**Table of effective hole mass and maximum zone-centre phonon frequency without LO shift for crystals that contain gallium**

Calculations with PBE in VASP gave the effective hole mass and maximum zone-centre phonon frequency without LO shift shown here for 16 crystals that contain gallium.

```
crystal             hole mass (mₑ)  max. phonon at Γ, no LO shift (cm⁻¹)
Ga3AlAs4 (Amm2)                0.1                                   351
Ga2In3AsP4 (R3m)               0.1                                   345
Al3Ga2Sb4As (Imm2)             0.1                                   333
Ga3As2P (I-4m2)                0.1                                   336
GaIn2P3 (C222_1)               0.2                                   338
Al4GaAs5 (R3m)                 0.2                                   372
Al3GaSb2P2 (P-4m2)             0.2                                   389
GaP (R-3m)                     0.2                                   446
Al3Ga3AsP5 (Pmm2)              0.3                                   440
ScAlGaN3 (I4mm)                0.3                                   698
GaCuS2 (I-42d)                 0.3                                   337
ScGaIn2N4 (P3m1)               0.7                                   646
YGaO3 (P6_3/mmc)               1.2                                   682
YGaN2 (Pmc2_1)                 1.2                                   634
GaInO3 (R-3c)                  1.3                                   626
TaGaC2 (R3m)                   1.5                                   760
```

- The table shows a tendency for the effective hole mass to be larger in crystals whose maximum zone-centre phonon frequency without LO shift is higher.
- Against the trend, ScAlGaN3, although its maximum zone-centre phonon frequency without LO shift (698 cm⁻¹) is higher than that of GaInO3 (626 cm⁻¹), has an effective hole mass of 0.3 mₑ, which is smaller than the 1.3 mₑ of GaInO3.
- Likewise, Al4GaAs5 has a higher maximum zone-centre phonon frequency without LO shift than GaCuS2 (372 cm⁻¹ and 337 cm⁻¹), but a smaller effective hole mass (0.2 mₑ and 0.3 mₑ).
- For the 3 entries that contain nitrogen, the mean maximum zone-centre phonon frequency without LO shift is 659 cm⁻¹, compared with 443 cm⁻¹ for all other entries.
- Of all entries, TaGaC2 has the highest maximum zone-centre phonon frequency without LO shift, 760 cm⁻¹, and Al3Ga2Sb4As the lowest maximum zone-centre phonon frequency without LO shift, 333 cm⁻¹.